# Calculated gap between filled and empty levels and maximum atomic spin moment for point defects in crystals that contain fluorine

We start from 20 point defects in crystals that contain fluorine. For each of them the table gives the gap between filled and empty levels and maximum atomic spin moment, calculated at the PBE level with CP2K 2026.2.

| crystal | crystal structure | defect | gap between filled and empty levels (eV) | max. spin moment of an atom (μB) |
|---|---|---|---|---|
| AgHF2 | R-3m | O-doped, cell of 32 atoms | 0.00 | 0.30 |
| CdF2 | fluorite | F interstitial, cell of 25 atoms | 0.00 | 0.45 |
| CaMgF4 | P4/mmm | Bi-doped, cell of 24 atoms | 0.00 | 0.97 |
| HfZnF6 | Fm-3m | Cr-doped, cell of 32 atoms | 0.00 | 3.95 |
| MgZnF4 | Cmmm | Li-doped, cell of 24 atoms | 0.00 | 0.09 |
| NaYF4 | R-3m | Ti-doped, cell of 24 atoms | 0.00 | 1.05 |
| GaF3 | R-3c | Cd-doped, cell of 32 atoms | 0.00 | 0.12 |
| LiPF6 | R-3 | Ge-doped, +3% biaxial strain in the (0001) plane, cell of 32 atoms | 0.00 | 0.12 |
| CaF2 | I4/mmm | Sc-doped, +1% biaxial strain in the (001) plane, cell of 24 atoms | 0.05 | 1.00 |
| YAgF4 | R-3m | Ag vacancy, cell of 23 atoms | 0.07 | 0.23 |
| Na3ZrF8 | Cmcm | F vacancy (next to 1 Na and 1 Zr), cell of 23 atoms | 0.15 | 0.44 |
| CrF3 | R-3c | Cr vacancy, cell of 31 atoms | 0.19 | 2.98 |
| MnF2 | P4_2/mnm | F vacancy, cell of 23 atoms | 0.22 | 5.13 |
| LuSc2F9 | Cmmm | Lu interstitial, cell of 25 atoms | 0.46 | 0.36 |
| BaClF | P4/nmm | F vacancy, cell of 23 atoms | 0.54 | 0.28 |
| KAuF4 | I4/mcm | F interstitial, cell of 25 atoms | 0.55 | 0.42 |
| Ca3PbF8 | Pm-3m | F vacancy, cell of 23 atoms | 0.76 | 0.76 |
| K2TiF6 | P-3m1 | F interstitial, cell of 28 atoms | 0.89 | 0.38 |
| Rb2SnF6 | P-3 | F vacancy, cell of 26 atoms | 0.96 | 0.73 |
| AlGaF6 | R-3 | F interstitial, cell of 33 atoms | 1.49 | 0.77 |

Sorting the crystals by gap between filled and empty levels does not bring any order into the maximum atomic spin moment.